### Computed density of states near the Fermi level, degree of spin polarisation near the Fermi level and Fermi velocity for crystals of the CsCl type

Calculations with r2SCAN+rVV10, carried out in VASP 6.6.1, provide the density of states near the Fermi level, degree of spin polarisation near the Fermi level and Fermi velocity of the 6 crystals of the CsCl type listed in the table below. The crystal structures used in these calculations had previously been relaxed with PBEsol. The mean atomic mass listed in the table is not a result of the calculations but follows directly from the chemical formula.

```
crystal  DOS within 0.2 eV of the Fermi level (states/eV per atom)  mean atomic mass (u)  degree of spin polarisation (%)  mean Fermi velocity (×10⁵ m/s)
CoGe                                                           0.2                  65.8                            31.59                            7.83
FeCo                                                           0.4                  57.4                            32.35                            6.27
HfCo                                                           0.4                 118.7                            63.59                            5.92
TiCo                                                           0.6                  53.4                            65.95                            4.36
MnFe                                                           1.0                  55.4                            40.97                            3.86
FeNi                                                           1.2                  57.3                            78.41                            3.25
```

On the whole, the Fermi velocity is lower where the density of states near the Fermi level is higher. Among the 3 crystals that contain iron, the Fermi velocity averages 4.46 ×10⁵ m/s, whereas the remaining crystals average 6.04 ×10⁵ m/s. Of the crystals in the table, CoGe has the highest Fermi velocity (7.83 ×10⁵ m/s) and FeNi the lowest (3.25 ×10⁵ m/s).